This table covers 9 point defects in crystals that contain zinc. It shows distance to the site's neighbours and change in volume per atom. These were computed with PBE, using VASP 6.6.1.

| crystal | crystal structure | defect | mean distance to neighbours (Å) | change in volume (%) |
|---|---|---|---|---|
| Zn3Se2S | P6_3mc | 25% I | 2.910 | 7.760 |
| Zn3Cd2S5 | R3m | 20% Sb | 2.792 | 5.537 |
| Li2ZnCdP2 | R3m | 14.3% Bi | 3.000 | 2.509 |
| Ta4Zn5 | I4/mmm | 10% Ag | 2.928 | 1.162 |
| Li4Zn4As3P | P-43m | 6.25% Ga | 2.632 | 1.052 |
| ZnCdO2 | R3m | 14.3% Mg | 2.029 | −0.135 |
| LaZnSbO | P4/nmm | F-doped, cell of 32 atoms | 2.555 | −0.761 |
| TiZn2O4 | P4_122 | Al-doped, cell of 28 atoms | 1.828 | −1.416 |
| ZnSnO3 | R32 | Al-doped, cell of 40 atoms | 1.971 | −2.258 |

Li2ZnCdP2 with 14.3% Bi has the largest distance to the site's neighbours, at 3.000 Å. Al-doped TiZn2O4 has the smallest, at 1.828 Å. As a rule, a larger change in volume per atom comes with a larger distance to the site's neighbours. The rule is not strict. Zn3Se2S with 25% I and Li2ZnCdP2 with 14.3% Bi are one exception. The change in volume per atom of Zn3Se2S with 25% I is larger (7.760 % against 2.509 %). But its distance to the site's neighbours is smaller (2.910 Å against 3.000 Å). Split the table in two. The 4 crystals that contain oxygen have a mean distance to the site's neighbours of 2.096 Å. The rest have a mean of 2.852 Å.